**Table of elastic constant C11 and minimum optical phonon frequency for crystals of four elements**

The table lists the calculated elastic constant C11 and minimum optical phonon frequency of 13 crystals of four elements, obtained with PET-OMat-S in UPET 0.3.1.

| crystal | structure | C11 (GPa) | min. optical phonon at Γ (cm⁻¹) |
|---|---|---|---|
| MnFeCo2Ni4 | P-4m2 | 240 | 158.98 |
| AlCoAgPt | F-43m | 153 | 130.58 |
| NiPd2IrSi2 | P3m1 | 276 | 100.30 |
| LiAl2HgPd4 | R-3m | 184 | 82.40 |
| LaFeRu2O6 | R3 | 263 | 81.16 |
| Ge8Te4SeS3 | R-3m | 80 | -119.49 |
| Li2Mg4NiPt | R-3m | 113 | 86.82 |
| GaIn4Sb3As2 | R3m | 70 | 25.13 |
| K4ZnSeC | R3m | 26 | 59.45 |
| Pd2Ir2SiGe | P3m1 | 278 | 94.56 |
| MnAgPtGe | F-43m | 104 | 83.31 |
| HfCdSbN | P3m1 | 48 | 52.29 |
| ScTlAg2S4 | I-4 | 58 | 26.97 |

- Where the minimum optical phonon frequency is higher, the elastic constant C11 is mostly higher as well.
- One exception is K4ZnSeC, whose minimum optical phonon frequency (59.45 cm⁻¹) is higher than that of Ge8Te4SeS3 (-119.49 cm⁻¹) while its elastic constant C11 (26 GPa) is lower than that of Ge8Te4SeS3 (80 GPa).
- The minimum optical phonon frequency ranges from -119.49 cm⁻¹ for Ge8Te4SeS3 to 158.98 cm⁻¹ for MnFeCo2Ni4.
- The 3 crystals that contain nickel have a mean minimum optical phonon frequency of 115.37 cm⁻¹, the others one of 51.64 cm⁻¹.

A negative entry corresponds to an imaginary phonon frequency, and hence to a structure that is not stable in this form. Calculations of this kind do not establish that each of these crystals can be prepared, and some are purely hypothetical.